Static permittivity, electronic permittivity and effective hole mass across crystals that contain magnesium

This covers 13 crystals that contain magnesium. For each one the table gives static permittivity, electronic permittivity and effective hole mass, calculated with r2SCAN in the unnamed code.

```
crystal              static relative permittivity  electronic relative permittivity  hole mass (mₑ)
Ca2LiMg2B3N6 (Fmmm)                         16.60                              4.22             0.8
CsMgBr3 (P6_3/mmc)                           7.78                              2.92             1.4
Mg2GaCuSe4 (I-42m)                           8.53                              6.14             0.7
Mg2AlAgS4 (I-42m)                            6.87                              4.44             1.8
MgZnO2 (R-3m)                               15.70                              3.71             1.2
MgHfSe3 (R-3)                               23.10                              8.03             0.4
Mg2ZnC3N6 (C2/m)                            10.81                              3.60             1.0
Mg2AlCuTe4 (I-42m)                           8.51                              6.48             0.6
Mg2GaAgS4 (I-42m)                            7.32                              4.77             2.0
Sr2CaMgF8 (I4/mmm)                          12.26                              2.17             2.3
Ca2MgO3 (P-3m1)                             13.70                              3.45             0.9
Mg3P2 (P-3m1)                               20.42                              7.83             0.4
MgBe4CdTe6 (P3)                              8.71                              6.63             0.4
```

The highest electronic permittivity in the table belongs to MgHfSe3 (8.03). The lowest belongs to Sr2CaMgF8 (2.17). Effective hole mass and electronic permittivity tend to go opposite ways. Where the effective hole mass is larger, the electronic permittivity is usually lower.

Ca2MgO3 and Mg2GaAgS4 are a counterexample. With 2.0 mₑ against 0.9 mₑ, Mg2GaAgS4 has the larger effective hole mass. But its electronic permittivity is higher: 4.77, against 3.45 for Ca2MgO3. Another case is Mg2AlAgS4 against Mg2ZnC3N6. With 1.8 mₑ against 1.0 mₑ, Mg2AlAgS4 has the larger effective hole mass. Even so, its electronic permittivity is higher: 4.44 for Mg2AlAgS4 and 3.60 for Mg2ZnC3N6. Of these crystals, 3 contain calcium. Their mean electronic permittivity is 3.28, against 5.46 for the rest.